Values of density, effective electron mass, effective hole mass and volume per atom across crystals that contain selenium

Below are calculated density, effective electron mass, effective hole mass and volume per atom for 7 crystals that contain selenium. The method throughout is PW91, and the code is GPAW 26.7.0.

<table>
<tr><th>crystal</th><th>structure</th><th>density (g/cm³)</th><th>electron mass (mₑ)</th><th>hole mass (mₑ)</th><th>volume per atom (Å³)</th></tr>
<tr><td>CdPbTeSe</td><td>Pmm2</td><td>5.7</td><td>0.279</td><td>0.561</td><td>38.0</td></tr>
<tr><td>ZnSn2SeS2</td><td>P3m1</td><td>3.9</td><td>0.792</td><td>0.858</td><td>31.3</td></tr>
<tr><td>SrSe</td><td>rock salt</td><td>4.4</td><td>0.401</td><td>0.437</td><td>31.2</td></tr>
<tr><td>CaSe</td><td>rock salt</td><td>3.7</td><td>0.407</td><td>0.406</td><td>26.4</td></tr>
<tr><td>ZnCdSeS</td><td>R3m</td><td>4.9</td><td>0.099</td><td>0.243</td><td>24.6</td></tr>
<tr><td>BeCdSeS</td><td>R3m</td><td>4.5</td><td>0.180</td><td>0.388</td><td>21.4</td></tr>
<tr><td>MgSe</td><td>rock salt</td><td>4.1</td><td>0.290</td><td>0.353</td><td>20.8</td></tr>
</table>

The largest effective hole mass belongs to ZnSn2SeS2, with 0.858 mₑ, and the smallest effective hole mass to ZnCdSeS, with 0.243 mₑ. The effective hole mass and the volume per atom mostly rise together here, with a few crystals out of step. For ZnSn2SeS2 and CdPbTeSe the rule breaks down. The effective hole mass is 0.858 mₑ for ZnSn2SeS2 and 0.561 mₑ for CdPbTeSe, while the volume per atom is 31.3 Å³ for ZnSn2SeS2 and 38.0 Å³ for CdPbTeSe, so the volume per atom of ZnSn2SeS2 is smaller. For MgSe 0.353 mₑ, CaSe 0.406 mₑ, SrSe 0.437 mₑ, where one element steps down its group, the effective hole mass climbs steadily from one member to the next.